## Calculated change in volume per atom, substitution energy, distance to the site's neighbours and density of states near the Fermi level for point defects in crystals that contain niobium

Let's start with the table. It has 8 point defects in crystals that contain niobium, and the change in volume per atom, substitution energy, distance to the site's neighbours and density of states near the Fermi level for each come from calculations with r2SCAN in the unnamed code.

| crystal | crystal structure | defect | change in volume (%) | substitution energy (eV) | mean distance to neighbours (Å) | DOS within 0.4 eV of the Fermi level (states/eV per atom) |
|---|---|---|---|---|---|---|
| TiNb2Mo3 | P4/mmm | Ta-doped, cell of 24 atoms | 0.0 | -0.1 | 2.78 | 1.03 |
| Nb3Ir | Pm-3n | Pd-doped, cell of 32 atoms | 0.2 | 1.3 | 2.90 | 0.71 |
| NbAlRu2 | Heusler | Sn-doped, cell of 32 atoms | 1.1 | 1.7 | 2.72 | 0.33 |
| Nb4O5 | P4_2/nmc | N-doped, cell of 36 atoms | -0.2 | 2.9 | 2.13 | 0.33 |
| Nb2Si3C5 | P3m1 | Ge-doped, cell of 40 atoms | 2.7 | 3.0 | 2.39 | 0.32 |
| NbAl10Mo | R-3 | Ga-doped, cell of 48 atoms | 0.0 | 0.3 | 2.81 | 0.21 |
| NbSi5C6 | P3m1 | P-doped, cell of 48 atoms | 2.4 | 1.8 | 2.16 | 0.19 |
| NbN | WC type | Cr-doped, cell of 36 atoms | -1.3 | 2.3 | 2.18 | 0.11 |

If you try to match substitution energy against change in volume per atom, nothing systematic comes out here.

So the defects are taken as neutral, and each energy refers to atoms being exchanged with the pure elements.